Calculated distance to the site's neighbours and density of states near the Fermi level for tellurium-doped crystals

The table below covers 11 tellurium-doped crystals and gives the distance to the site's neighbours and density of states near the Fermi level of each. r2SCAN+D3(BJ) calculations in VASP supply every value.

```json
[
  {"crystal": "NbSn2Se3S3", "crystal structure": "P3m1", "defect": "Te-doped, cell of 36 atoms", "mean distance to neighbours (Å)": 2.8230, "DOS within 0.4 eV of the Fermi level (states/eV per atom)": 0.2},
  {"crystal": "NbWSeS3", "crystal structure": "Cm", "defect": "Te-doped, cell of 24 atoms", "mean distance to neighbours (Å)": 2.7465, "DOS within 0.4 eV of the Fermi level (states/eV per atom)": 0.4},
  {"crystal": "TaWSeS3", "crystal structure": "P3m1", "defect": "Te-doped, cell of 36 atoms", "mean distance to neighbours (Å)": 2.7119, "DOS within 0.4 eV of the Fermi level (states/eV per atom)": 0.3},
  {"crystal": "TiNbSe", "crystal structure": "P4/nmm", "defect": "Te-doped, cell of 24 atoms", "mean distance to neighbours (Å)": 2.8038, "DOS within 0.4 eV of the Fermi level (states/eV per atom)": 0.6},
  {"crystal": "Sb2AsS2", "crystal structure": "C2/m", "defect": "Te-doped, cell of 30 atoms", "mean distance to neighbours (Å)": 2.8205, "DOS within 0.4 eV of the Fermi level (states/eV per atom)": 0.1},
  {"crystal": "NbW3Se6S2", "crystal structure": "P3m1", "defect": "Te-doped, cell of 36 atoms", "mean distance to neighbours (Å)": 2.7049, "DOS within 0.4 eV of the Fermi level (states/eV per atom)": 0.2},
  {"crystal": "TaMo3Se8", "crystal structure": "P-6m2", "defect": "Te-doped, cell of 36 atoms", "mean distance to neighbours (Å)": 2.7064, "DOS within 0.4 eV of the Fermi level (states/eV per atom)": 0.2},
  {"crystal": "PtSe2", "crystal structure": "CdI2 type", "defect": "Te-doped, cell of 27 atoms", "mean distance to neighbours (Å)": 2.7528, "DOS within 0.4 eV of the Fermi level (states/eV per atom)": 0.2},
  {"crystal": "Ta2Se", "crystal structure": "P4/nmm", "defect": "Te-doped, cell of 24 atoms", "mean distance to neighbours (Å)": 2.8866, "DOS within 0.4 eV of the Fermi level (states/eV per atom)": 0.5},
  {"crystal": "TaS2", "crystal structure": "R-3m", "defect": "Te-doped, cell of 24 atoms", "mean distance to neighbours (Å)": 2.7774, "DOS within 0.4 eV of the Fermi level (states/eV per atom)": 0.4},
  {"crystal": "VS2", "crystal structure": "CdI2 type", "defect": "Te-doped, cell of 27 atoms", "mean distance to neighbours (Å)": 2.6972, "DOS within 0.4 eV of the Fermi level (states/eV per atom)": 0.6}
]
```

At 2.8866 Å, the distance to the site's neighbours of Te-doped Ta2Se is the largest in the table. Te-doped VS2 sits at the other end with 2.6972 Å. The distance to the site's neighbours and the density of states near the Fermi level show no clear relation in this table. The mean distance to the site's neighbours is 2.7211 Å among the 3 crystals that contain tungsten and 2.7835 Å among the others.